For 14 crystals of space group P-6m2 that contain carbon, we calculated the minimum optical phonon frequency and volume per atom with MACE-MPA-0, using MACE 0.3.16. The results are collected in the table below.

```
crystal,min. optical phonon at Γ (cm⁻¹),volume per atom (Å³)
TiTa8AlC6,29.81,12.86
Ca3HfAs2C,13.65,25.13
ZrTa8AlC6,27.50,13.11
Na4SrCO,-104.28,21.99
Ru2CO,-28.32,10.12
Na6CO,-91.80,18.86
SrLi4CS,-64.11,18.09
HfNb3C2N2,91.18,11.33
CdGeAs4C2,-134.47,17.28
Nb3CrC2N2,-80.39,10.73
CoBC,-166.43,7.38
Zr3TaC4,117.53,14.61
SrAg4CS,-141.11,21.57
HfTa8AlC6,27.83,13.08
```

Ca3HfAs2C has the largest volume per atom in the table, at 25.13 Å³, and CoBC has the smallest volume per atom, at 7.38 Å³. Knowing the volume per atom of a crystal in this set says little about its minimum optical phonon frequency. In the series TiTa8AlC6 12.86 Å³, ZrTa8AlC6 13.11 Å³, HfTa8AlC6 13.08 Å³, where only one element changes down its group, the volume per atom neither rises nor falls consistently. The phonon frequencies in the table follow the usual convention, with imaginary frequencies given a negative sign. A structure with such a frequency is not stable in this form. Not all of these crystals are necessarily accessible in practice, since calculations of this kind cannot show whether they can be made, and some exist only on paper.